# Table of mean nearest-neighbour distance, ionisation energy and minimum direct gap for sheets that contain hafnium

Ran 6 sheets that contain hafnium in the unnamed plane-wave code with PBEsol. The table lists the resulting mean nearest-neighbour distance, ionisation energy and minimum direct gap.

| crystal | mean nearest-neighbour distance (Å) | ionisation energy (eV) | minimum direct gap (eV) |
|---|---|---|---|
| HfTe2I2 | 2.8274 | 5.276 | 1.099 |
| Hf2SeS3 | 2.5468 | 5.930 | 0.804 |
| HfTiS4 | 2.4410 | 5.976 | 0.322 |
| Hf3SeS5 | 2.5378 | 6.011 | 1.030 |
| ZrHf2TiS8 | 2.4831 | 6.160 | 0.580 |
| Hf2TiSnS8 | 2.4729 | 6.279 | 0.626 |

Trend: larger mean nearest-neighbour distance, larger minimum direct gap. It holds for most rows, not all. Not all pairs follow. For Hf2SeS3, mean nearest-neighbour distance is 2.5468 Å and minimum direct gap is 0.804 eV. For Hf3SeS5, mean nearest-neighbour distance is 2.5378 Å and minimum direct gap is 1.030 eV. So the larger mean nearest-neighbour distance comes with the smaller minimum direct gap here. Largest value of mean nearest-neighbour distance is for HfTe2I2 (2.8274 Å). Smallest is for HfTiS4 (2.4410 Å).